## Point defects in crystals that contain lithium, with change in volume per atom and distance to the site's neighbours

We calculated the change in volume per atom and distance to the site's neighbours of 7 point defects in crystals that contain lithium with PET-OMat-S, using UPET. The table collects the results.

```
crystal,crystal structure,defect,change in volume (%),mean distance to neighbours (Å)
Li4PbSe2I2,P4/mmm,12.5% S,-3.909,2.5922
NaLi7O4,P-43m,"Co-doped, cell of 48 atoms",-1.044,2.2484
LiBC5,Amm2,25% Ni,-3.139,2.3630
LiMnCoO4,Imma,"Fe-doped, cell of 28 atoms",1.081,2.0066
Li5TiP3,C2/c,"V-doped, cell of 36 atoms",-1.104,2.3182
LiTiO2,R-3m,"N-doped, cell of 28 atoms",0.835,2.0659
LiTaO3,R3c,25% Te,1.309,2.0720
```

The distance to the site's neighbours ranges from 2.0066 Å for Fe-doped LiMnCoO4 up to 2.5922 Å for Li4PbSe2I2 with 12.5% S. Crystals with a larger distance to the site's neighbours mostly have a smaller change in volume per atom. Compare LiTaO3 with 25% Te and Fe-doped LiMnCoO4. The distance to the site's neighbours of LiTaO3 with 25% Te is larger, 2.0720 Å against 2.0066 Å, but its change in volume per atom is larger: 1.309 % against 1.081 %. Of the crystals here, 4 contain oxygen. The distance to the site's neighbours averages 2.0982 Å among them and 2.4245 Å among the rest.